### Crystals that contain strontium and their calculated net spin moments per atom

The table below lists the net spin moments per atom of 6 crystals that contain strontium, as calculated with r2SCAN in VASP 6.6.1. All structures entered the calculations in the form obtained from an earlier relaxation with PBE+U. The mean atomic mass is given for reference. It is determined by the formula rather than by the calculations. It should be borne in mind that calculations of this kind do not show whether all of these crystals can be made. Some of them exist only on paper.

| crystal | mean atomic mass (u) | net moment per atom (μB) |
|---|---|---|
| Sr5Ti4CrO15 (Cmmm) | 36.9 | 0.08 |
| SrLaNiO4 (Cmcm) | 49.9 | 0.14 |
| Sr4CrO6 (C2/c) | 45.3 | 0.18 |
| SrVNi3O8 (R-3m) | 34.0 | 0.23 |
| SrNi3Si4O12 (C2) | 28.4 | 0.30 |
| SrCo2Ge2O8 (P1) | 36.8 | 0.61 |

- Among these crystals, SrCo2Ge2O8 has the largest net spin moment per atom and Sr5Ti4CrO15 the smallest.
- On the whole, crystals with a larger net spin moment per atom have a lower mean atomic mass.
- The tendency does not hold in every case. Compare SrLaNiO4 and Sr5Ti4CrO15: the former has the larger net spin moment per atom (0.14 μB against 0.08 μB), but its mean atomic mass is higher (49.9 u against 36.9 u).